7 crystals that contain nickel with their Young's modulus, formation energy, bulk modulus and Poisson's ratio, calculated with PBEsol in VASP 6.6.1.

| crystal | Young's modulus (GPa) | formation energy (eV/atom) | bulk modulus (GPa) | Poisson's ratio |
|---|---|---|---|---|
| Al3FeNi2 (P-3m1) | 156.2 | −0.57 | 178.9 | 0.3545 |
| RbNiCl3 (P6_3/mmc) | 18.5 | −1.22 | 20.3 | 0.3480 |
| NbNi4 (I4/m) | 217.2 | −0.23 | 229.9 | 0.3425 |
| CdNi3N (Pm-3m) | 210.7 | −0.16 | 215.8 | 0.3373 |
| Ni3Tc (Cu3Au type) | 239.6 | 0.14 | 236.8 | 0.3313 |
| Al3CoNiRu (P3m1) | 253.6 | −0.65 | 194.1 | 0.2822 |
| Hf4Ni4Ge3Sn (P-43m) | 222.8 | −0.76 | 153.4 | 0.2579 |

Mostly, a crystal with a higher formation energy also has a higher bulk modulus. An exception is Al3FeNi2: its formation energy is higher than that of Al3CoNiRu (−0.57 eV/atom against −0.65 eV/atom), yet its bulk modulus is lower (178.9 GPa against 194.1 GPa). Of all entries, Ni3Tc has the highest formation energy and RbNiCl3 the lowest formation energy, with 0.14 eV/atom and −1.22 eV/atom.